Ionisation energy, electron affinity and minimum direct gap of films that contain cadmium

7 films that contain cadmium. Columns: ionisation energy, electron affinity and minimum direct gap. Values calculated with HSE06@PBE, run in GPAW 26.7.0. Before the runs, all structures had been relaxed with PBE.

| crystal | crystal structure | film | ionisation energy (eV) | electron affinity (eV) | minimum direct gap (eV) |
|---|---|---|---|---|---|
| Zn4CdSe4S(100) | Imm2 | 4.1 Å | 6.585 | 3.3 | 3.3 |
| ZnCdTe2(11-20) | P3m1 | 6.7 Å | 5.946 | 3.4 | 2.6 |
| CdTe(11-20) | wurtzite | 7.0 Å | 5.930 | 3.5 | 2.4 |
| CdS(11-20) | wurtzite | 6.3 Å | 6.759 | 3.9 | 2.9 |
| Cd2SeS(11-20) | – | 8 Å, Se at the surface | 6.602 | 4.0 | 2.6 |
| CdHgS2(11-20) | P3m1 | 6.3 Å | 6.594 | 4.1 | 2.5 |
| CdF2(111) | fluorite | 15.9 Å | 9.980 | 5.0 | 5.3 |

Range of minimum direct gap: from 2.4 eV for CdTe(11-20) to 5.3 eV for CdF2(111). In most rows a higher ionisation energy goes with a larger minimum direct gap. Exception: Cd2SeS(11-20) has the higher ionisation energy (6.602 eV vs 6.585 eV for Zn4CdSe4S(100)), but its minimum direct gap is smaller (2.6 eV vs 3.3 eV).